A look at the transverse speed of sound and elastic constant C12 of crystals of two elements

Using the chgnet package and CHGNet 0.3.0, I worked out the transverse speed of sound and elastic constant C12 of 13 crystals of two elements. The results are gathered in the table. Unlike the other values, the mean atomic mass comes straight from the chemical formula.

\begin{tabular}{lrrr}
\hline
crystal & mean atomic mass (u) & transverse speed of sound (km/s) & C12 (GPa) \\
\hline
Au3Pd (P-6m2) & 174 & 0.66 & 120 \\
LaIn3 (Cu3Au type) & 121 & 0.67 & 44 \\
HfCo2 (cubic Laves) & 99 & 1.66 & 146 \\
LaS (rock salt) & 85 & 1.82 & 57 \\
TaSi2 (P6\_222) & 79 & 1.95 & 119 \\
ZrZn (CsCl type) & 78 & 1.14 & 76 \\
ScAg (CsCl type) & 76 & 0.94 & 62 \\
DyAl2 (cubic Laves) & 72 & 1.41 & 70 \\
NbSi2 (P6\_222) & 50 & 2.19 & 171 \\
ZnS (rock salt) & 49 & 2.50 & 53 \\
ZnO (rock salt) & 41 & 2.49 & 139 \\
MgSc (CsCl type) & 35 & 1.69 & 29 \\
SiO2 (P4\_2/mnm) & 20 & 6.03 & 145 \\
\hline
\end{tabular}

Crystals with a higher mean atomic mass mostly turn out to have a lower transverse speed of sound. HfCo2 and ScAg break the pattern. With 99 u, HfCo2 has the higher mean atomic mass (against 76 u for ScAg), while its transverse speed of sound of 1.66 km/s is higher than the 0.94 km/s of ScAg.